## The density of states near the Fermi level and change in volume per atom of point defects in crystals that contain platinum

The following table summarises calculated density of states near the Fermi level and change in volume per atom for 20 point defects in crystals that contain platinum, obtained with PBE in the unnamed code.

| crystal | crystal structure | defect | DOS within 0.4 eV of the Fermi level (states/eV per atom) | change in volume (%) |
|---|---|---|---|---|
| Ni3PtSi2Ge2 | Amm2 | 25% Sb | 0.4 | 4.000 |
| ZrTiPt2Si4 | Pm | 25% Au | 0.4 | 2.040 |
| TiAl6Pt2 | I4/mmm | Pb-doped, cell of 36 atoms | 0.6 | 1.975 |
| NiPtSi2 | Pmn2_1 | Al-doped, cell of 32 atoms | 0.3 | 1.903 |
| FeCo6Pt7 | P4/mmm | 7.14% Pb | 1.1 | 1.850 |
| Mn3Co3Pt2 | P4mm | 25% Au | 1.0 | 1.397 |
| Cu6PtAs | Fm-3m | Cd-doped, cell of 32 atoms | 0.4 | 1.263 |
| Co2Ni3PtSi6 | Pm | 8.33% Pd | 0.3 | 0.974 |
| Fe2Co2Ni3Pt | P4mm | Zn-doped, cell of 32 atoms | 0.8 | 0.716 |
| Ti7PtSi8 | Pm | Ga-doped, cell of 32 atoms | 0.6 | 0.629 |
| Ni3Pt2 | C2/m | Mn-doped, cell of 30 atoms | 1.4 | 0.627 |
| Pt3Ru5 | Pmm2 | 8.33% Au | 1.2 | 0.474 |
| AlPt | P2_13 | 12.5% Ga | 0.2 | 0.389 |
| NiPtIr2Si4 | Pm | Al-doped, cell of 32 atoms | 0.3 | 0.357 |
| NiPtSiGe | Pm | Zn-doped, cell of 32 atoms | 0.4 | 0.320 |
| TiPt | Pmma | Zn-doped, cell of 32 atoms | 1.0 | -0.024 |
| Y2ZnPt | P4/mmm | 25% Ga | 0.6 | -0.188 |
| CoNiPt | P3m1 | Ir-doped, cell of 27 atoms | 1.2 | -0.347 |
| PtSb2 | Pa-3 | Si-doped, cell of 48 atoms | 0.2 | -0.903 |
| AuPtSn2 | P-3m1 | Al-doped, cell of 36 atoms | 0.4 | -1.117 |

No clear relation between the density of states near the Fermi level and the change in volume per atom is apparent in this table. At 4.000 %, the change in volume per atom of Ni3PtSi2Ge2 with 25% Sb is largest among these crystals, and at -1.117 %, that of Al-doped AuPtSn2 is smallest.